The densities in this table belong to 14 crystals of space group P-6m2 that contain nitrogen and result from calculations with r2SCAN in the unnamed code. You do not need a calculation for the mean atomic mass, since the formula already gives it.

| crystal | mean atomic mass (u) | density (g/cm³) |
|---|---|---|
| Al4PS3N | 28 | 2.729 |
| TiNbN2 | 42 | 6.809 |
| CrMoCN | 43 | 7.903 |
| Nb2VN3 | 46 | 7.619 |
| Nb5C2N3 | 53 | 7.930 |
| Zr3MoN4 | 53 | 7.689 |
| Nb4CN3 | 53 | 7.988 |
| Zr4AlSiN2 | 56 | 5.838 |
| Zr2TaNbN4 | 64 | 9.440 |
| Zr2Ta2VN5 | 67 | 10.116 |
| W2Mo3N5 | 73 | 11.894 |
| TiTa3N4 | 81 | 12.733 |
| W3Mo2N5 | 81 | 13.283 |
| Hf2Ta3NbN6 | 90 | 13.666 |

You can see a tendency for the mean atomic mass to be higher where the density is higher. CrMoCN and Zr4AlSiN2 go against the tendency. The density of CrMoCN is higher (7.903 g/cm³, compared with 5.838 g/cm³), and still its mean atomic mass is lower: 43 u compared with 56 u. Zr4AlSiN2 has the heavier atoms but a lower density than CrMoCN. The reason is the volume per atom, which is 15.9 Å³ for Zr4AlSiN2 and 9.1 Å³ for CrMoCN. Of all entries, Hf2Ta3NbN6 shows the highest density (13.666 g/cm³) and Al4PS3N the lowest (2.729 g/cm³). If you average the density over the 4 crystals that contain tantalum, you get 11.489 g/cm³. For the remaining crystals you get 7.968 g/cm³.